For 9 crystals that contain titanium, the density and mean nearest-neighbour distance were calculated with PBEsol using Quantum ESPRESSO. The results are given in the table. Mean atomic masses were computed from the formula of each crystal and are not results of the calculations.

```
crystal,structure,mean atomic mass (u),density (g/cm³),mean nearest-neighbour distance (Å)
Hf3Ti,Cu3Au type,146,11.897,3.0648
TiTaCu2,Pmmm,89,10.534,2.6676
ZrTiSi2Ge2,F222,57,5.951,2.6269
Ti3Pd,Pm-3n,63,6.664,2.5710
TiTaCo3Ru3,P4mm,89,11.597,2.5615
ZrTiSi4,P-1,42,4.577,2.5047
HfTiO,P2/c,81,9.917,2.1579
HfTi2NbN4,P2/m,53,8.666,2.1437
Ti7NbN8,C2/m,34,5.926,2.0914
```

- With 3.0648 Å, the mean nearest-neighbour distance of Hf3Ti is the largest in the set. With 2.0914 Å, that of Ti7NbN8 is the smallest.
- For most pairs of crystals in the table, the one with the larger mean nearest-neighbour distance also has the higher mean atomic mass.
- One deviation concerns ZrTiSi2Ge2 and TiTaCo3Ru3: with 2.6269 Å against 2.5615 Å, ZrTiSi2Ge2 has the larger mean nearest-neighbour distance, yet its mean atomic mass, 57 u, is lower than the 89 u of TiTaCo3Ru3.